Electron affinity, ionisation energy, band gap and mean nearest-neighbour distance of single layers that contain sulfur

So we have 11 single layers that contain sulfur. For each, the table shows the electron affinity, ionisation energy, band gap and mean nearest-neighbour distance, calculated with rVV10. The code was the unnamed code.

```
crystal	electron affinity (eV)	ionisation energy (eV)	band gap (eV)	mean nearest-neighbour distance (Å)
SbS2	3.61	4.92	1.31	2.3268
GeS	3.37	5.12	1.75	2.4447
As2Te2S	4.28	5.16	0.88	2.8154
Bi4Se3S3	4.49	5.49	1.00	2.7568
Hf2TiSe4S2	5.47	5.67	0.21	2.5846
MoSeS	4.21	5.71	1.50	2.4753
PdS2	4.54	5.72	1.18	2.2035
PtGeSe2S2	4.95	6.06	1.11	2.4714
Zr2Hf3SeS9	5.30	6.33	1.03	2.5789
GaS	4.28	6.33	2.05	2.3730
HfSn3S8	6.09	6.94	0.85	2.6015
```

The band gap runs from 0.21 eV for Hf2TiSe4S2 up to 2.05 eV for GaS. Put the electron affinity next to the band gap. Mostly, when one goes up, the other goes down. But look at PtGeSe2S2 and As2Te2S. PtGeSe2S2 has the larger electron affinity, 4.95 eV against 4.28 eV. Yet its band gap is larger: 1.11 eV against 0.88 eV.